The table lists 6 crystals of space group P4/mmm. For each crystal it gives the degree of spin polarisation near the Fermi level and net spin moment per atom. All values were calculated with PBEsol in VASP.

```
crystal	degree of spin polarisation (%)	net moment per atom (μB)
KZr2TiO6	100.00	0.1
ZrRu2PbO6	40.09	0.1
VPb2AsO6	63.11	0.1
Co4Ni4CN	74.06	0.8
Fe4Co4CN	28.41	1.3
Mn2FeCo	75.03	1.7
```

The degree of spin polarisation near the Fermi level and the net spin moment per atom seem unrelated in this set. The 3 crystals that contain oxygen have a mean net spin moment per atom of 0.1 μB. The remaining crystals average 1.3 μB.